For 7 crystals of 5 elements, the volume per atom, band gap and density were computed with r2SCAN, using the unnamed plane-wave code. The results are given in the table. No calculation was needed for the mean atomic mass, since it follows from the formula.

```
crystal,volume per atom (Å³),band gap (eV),density (g/cm³),mean atomic mass (u)
KLaZrTiO6 (P2/m),13.0,2.604,5.27,41.31
Mn4Al4Co3NiSi4 (P-43m),10.9,0.000,6.42,42.22
K4Na4I3ClO2 (Amm2),29.8,1.922,2.77,49.75
Mg2GeSnAsP3 (P1),24.1,1.741,3.51,50.97
Al4Ga2In2As5N3 (Pm),18.7,0.000,4.97,55.85
Zr2WMoSi4Ge4 (Pmc2_1),15.7,0.000,7.63,72.09
AlGaIn2Sn8P4 (P-6m2),24.1,0.000,6.02,87.50
```

Crystals with a higher density mostly have a smaller volume per atom, though this is a tendency and not a strict rule. AlGaIn2Sn8P4 and Al4Ga2In2As5N3 go against this trend. AlGaIn2Sn8P4 has the higher density of the two (6.02 g/cm³ against 4.97 g/cm³), yet its volume per atom (24.1 Å³) is larger than that of Al4Ga2In2As5N3 (18.7 Å³). The larger volume per atom of AlGaIn2Sn8P4 would by itself lower its density. What makes AlGaIn2Sn8P4 denser than Al4Ga2In2As5N3 is the mass of its atoms: on average 87.50 u, against 55.85 u for Al4Ga2In2As5N3.